Using GPAW at the PBEsol level, the transverse speed of sound, minimum direct gap and bulk modulus were computed for 11 crystals of three elements, and the table below reports them.

| crystal | structure | transverse speed of sound (km/s) | minimum direct gap (eV) | bulk modulus (GPa) |
|---|---|---|---|---|
| LiAg2Br3 | Cmmm | 1.46 | 2.581 | 44.6 |
| Ag2SiTe3 | Cmc2_1 | 1.64 | 0.514 | 50.0 |
| Mg3CdTe4 | P-43m | 1.68 | 1.831 | 37.8 |
| AlAuTe2 | I-42d | 1.72 | 0.270 | 57.2 |
| Zn3CdSe4 | P3m1 | 2.08 | 0.821 | 60.6 |
| Zn2TeSe | P-4m2 | 2.16 | 0.943 | 57.3 |
| Al8SbAs7 | Pmm2 | 3.16 | 0.953 | 69.5 |
| TiCoAs | half-Heusler | 3.72 | 2.105 | 181.9 |
| Be2SeS | I-42d | 4.14 | 2.615 | 88.0 |
| NaTaO3 | cubic perovskite | 4.14 | 2.970 | 205.7 |
| ScAl3N4 | Pm-3m | 6.91 | 1.950 | 242.7 |

Among all entries, ScAl3N4 shows the highest bulk modulus and Mg3CdTe4 the lowest bulk modulus, with values of 242.7 GPa and 37.8 GPa respectively. For most pairs of crystals in the table, the one whose transverse speed of sound is higher also has the higher bulk modulus.

The comparison between Mg3CdTe4 and LiAg2Br3 departs from this pattern, since Mg3CdTe4 has the higher transverse speed of sound, 1.68 km/s against 1.46 km/s, while its bulk modulus is lower, 37.8 GPa against 44.6 GPa. Averaged over the 4 crystals that contain tellurium, the bulk modulus is 50.6 GPa. For the rest of the table the mean is 127.6 GPa.